### A table of layer spacing and ionisation energy for sheets that contain oxygen

For 9 sheets that contain oxygen we calculated the layer spacing and ionisation energy with r2SCAN+D3(BJ), using VASP 6.6.1, and the results are collected in the table below.

```
crystal      form  layer spacing (Å)  ionisation energy (eV)
Ge2CO2   5 layers             6.0672                    7.74
BiClO    2 layers             7.4638                    7.73
BiBrO    2 layers             8.2688                    7.44
PtO2     3 layers             4.1158                    7.26
BiIO     2 layers             9.3206                    6.58
As2O3    3 layers             4.4877                    6.21
VClO     2 layers             7.9172                    5.73
PbO      3 layers             5.9686                    4.93
Tl2O     2 layers             6.4884                    4.92
```

Of all the crystals listed, Ge2CO2 has the highest ionisation energy (7.74 eV) and Tl2O the lowest (4.92 eV). Within this table, the layer spacing and the ionisation energy show no clear relation to each other. Averaged over the 3 crystals that contain bismuth, the ionisation energy is 7.25 eV, whereas the remaining crystals average 6.13 eV.